Given below are maximum lasting d-shell moment and maximum instantaneous d-shell moment of 17 crystals that contain nickel, as calculated with PBEsol+DMFT using w2dynamics. Relaxation of the structures was done earlier, with r2SCAN, a different method. The DMFT results are for the paramagnetic state at 600 K.

| crystal | max. lasting moment of a d shell (μB) | max. instantaneous moment of a d shell (μB) |
|---|---|---|
| Ga4NiIr3 (Im-3m) | 0.1 | 0.97 |
| Fe2NiSe4 (C2/m) | 2.0 | 2.50 |
| InNiSn (I4/mmm) | 0.0 | 0.94 |
| NiCuO2 (Pmmm) | 1.8 | 1.87 |
| SrNiGe3 (I4mm) | 0.0 | 0.97 |
| CoNiS2 (R-3m) | 1.0 | 1.25 |
| Ba3Ni (Cmmm) | 0.0 | 0.78 |
| BaSrNi6O8 (Immm) | 1.8 | 1.88 |
| Ta2NiO6 (P4_2/mnm) | 1.9 | 1.90 |
| SrNiO2 (Cmcm) | 1.9 | 1.92 |
| BaNi4O8 (R-3m) | 1.7 | 1.81 |
| Ca2Ni2O5 (P4/mmm) | 0.5 | 1.34 |
| GaNi4Sn2Sb (I4/mmm) | 0.1 | 0.96 |
| ZrNiGe (P6_3mc) | 0.0 | 1.02 |
| SrNiBr6 (R-3m) | 0.0 | 1.06 |
| Al3NiIrRu (P3m1) | 0.1 | 1.35 |
| Ni3Mo (Pmmn) | 0.1 | 1.79 |

A tendency is seen: as the maximum lasting d-shell moment rises, the maximum instantaneous d-shell moment mostly rises with it. Compare GaNi4Sn2Sb (maximum lasting d-shell moment 0.1 μB, maximum instantaneous d-shell moment 0.96 μB) with SrNiBr6 (maximum lasting d-shell moment 0.0 μB, maximum instantaneous d-shell moment 1.06 μB). GaNi4Sn2Sb has the larger maximum lasting d-shell moment, yet the smaller maximum instantaneous d-shell moment. The maximum instantaneous d-shell moment ranges from 0.78 μB for Ba3Ni to 2.50 μB for Fe2NiSe4. Averaged over the 6 crystals that contain oxygen, the maximum instantaneous d-shell moment is 1.79 μB. Over the remaining crystals it is 1.24 μB.